The table lists the maximum zone-centre phonon frequency without LO shift, minimum optical phonon frequency, density and formation energy of 8 crystals that contain vanadium, calculated with PBEsol in VASP.

\begin{tabular}{lrrrrr}
\hline
crystal & structure & max. phonon at Γ, no LO shift (cm⁻¹) & min. optical phonon at Γ (cm⁻¹) & density (g/cm³) & formation energy (eV/atom) \\
\hline
V3Pt & Pm-3n & 299.48 & 92.5 & 10.753 & -0.4535 \\
TaV3C4 & Pm-3m & 763.76 & 192.0 & 8.406 & -0.5104 \\
HfVSiC & P4/mmm & 541.94 & -239.6 & 8.076 & 0.1518 \\
NbVO4 & P-4m2 & 681.27 & -150.5 & 5.865 & -2.4724 \\
Sr2VAlO6 & Fm-3m & 801.58 & 110.0 & 5.330 & -2.9757 \\
K2NbVO6 & Fm-3m & 845.37 & -353.6 & 4.509 & -2.4255 \\
VBO4 & Cmmm & 902.73 & -489.6 & 4.272 & -1.8563 \\
MgV2O6 & C2/m & 1009.25 & 93.5 & 3.116 & -2.5267 \\
\hline
\end{tabular}

The highest density in the table belongs to V3Pt (10.753 g/cm³), the lowest to MgV2O6 (3.116 g/cm³). Crystals with a higher maximum zone-centre phonon frequency without LO shift mostly have a lower density, though not without exception. Compare TaV3C4 and HfVSiC: the maximum zone-centre phonon frequency without LO shift is 763.76 cm⁻¹ for TaV3C4 and 541.94 cm⁻¹ for HfVSiC, yet the density of TaV3C4, 8.406 g/cm³, is higher than that of HfVSiC, 8.076 g/cm³. A mean density of 4.618 g/cm³ holds for the 5 crystals that contain oxygen, and a mean of 9.078 g/cm³ for all others. Negative values in the phonon table denote imaginary frequencies. An imaginary frequency means the structure is not stable in this form.